## Mean nearest-neighbour distance, elastic constant C12 and elastic constant C33 of crystals that contain silver

All values in the following table come from SevenNet-l3i5 calculations in SevenNet and give the mean nearest-neighbour distance, elastic constant C12 and elastic constant C33 of 14 crystals that contain silver.

```
crystal             mean nearest-neighbour distance (Å)  C12 (GPa)  C33 (GPa)
NiAg (R-3m)                                       2.738     117.47     199.56
CoAgAs2 (P-3m1)                                   2.469     115.13     179.41
TaNbAg2O6 (R3)                                    2.042     111.66     187.46
YTaCu8Ag2 (R3m)                                   2.569     109.59     185.22
AlCu2Ag (P3m1)                                    2.546     105.23     152.76
Al2AgAuO4 (P-6m2)                                 1.990      97.58     398.52
AlAg2 (I4/mmm)                                    2.791      96.96     114.19
Ag8Sn (I4/mmm)                                    2.928      69.55      99.87
Ga4AgPt (P4/mmm)                                  2.641      46.87      63.18
LiTlAg2 (I4/mmm)                                  2.992      46.00      66.71
Ag2ClF (P4/mmm)                                   2.577      40.12      75.71
Na3AgO3 (P4_2/mnm)                                2.151      36.15      81.54
KAgBr2 (P-3m1)                                    3.059      20.19      39.46
RbAgI2 (P-3m1)                                    3.310      16.10      26.99
```

RbAgI2 shows the largest mean nearest-neighbour distance in this set, 3.310 Å, and Al2AgAuO4 the smallest, 1.990 Å. The elastic constant C33 and the mean nearest-neighbour distance broadly move in opposite directions here, with a higher elastic constant C33 typically paired with a smaller mean nearest-neighbour distance. NiAg and Na3AgO3 break the pattern: NiAg has the higher elastic constant C33 of the two (199.56 GPa versus 81.54 GPa), and still its mean nearest-neighbour distance (2.738 Å) is larger than that of Na3AgO3 (2.151 Å). AlAg2 and Ag2ClF also go against the tendency. The elastic constant C33 of AlAg2 is higher at 114.19 GPa, compared with 75.71 GPa for Ag2ClF, but its mean nearest-neighbour distance is larger, 2.791 Å against 2.577 Å.

Not every crystal here is necessarily one that can be made. Calculations of this kind do not settle that question, and some entries exist only on paper.